**Results for lead-doped crystals that contain sulfur: distance to the site's neighbours and change in volume per atom**

We calculated distance to the site's neighbours and change in volume per atom for 8 lead-doped crystals that contain sulfur with r2SCAN+D3(BJ) in VASP 6.6.1, and the results are collected in the table below.

| crystal | crystal structure | defect | mean distance to neighbours (Å) | change in volume (%) |
|---|---|---|---|---|
| Ga4TeSe2S | P3m1 | Pb-doped, cell of 32 atoms | 2.713 | 2.691 |
| Ga2In2Te3S | P3m1 | Pb-doped, cell of 32 atoms | 2.962 | 0.778 |
| BiSbTe2S | R3m | Pb-doped, cell of 35 atoms | 3.067 | 0.118 |
| Bi3Te2S | P-3m1 | Pb-doped, cell of 36 atoms | 3.194 | −0.152 |
| BiS2 | C2/m | Pb-doped, cell of 36 atoms | 2.911 | −0.184 |
| BiSI | Pnma | Pb-doped, cell of 24 atoms | 2.828 | −0.319 |
| BiSBr | Pnma | Pb-doped, cell of 24 atoms | 2.887 | −0.382 |
| Sb2S3 | C2/m | Pb-doped, cell of 30 atoms | 2.751 | −0.990 |

There is no obvious pattern connecting distance to the site's neighbours with change in volume per atom in the table. For distance to the site's neighbours, the range runs from 2.713 Å for Pb-doped Ga4TeSe2S up to 3.194 Å for Pb-doped Bi3Te2S. Averaged over the 5 crystals that contain bismuth, the distance to the site's neighbours is 2.977 Å. The others average 2.809 Å.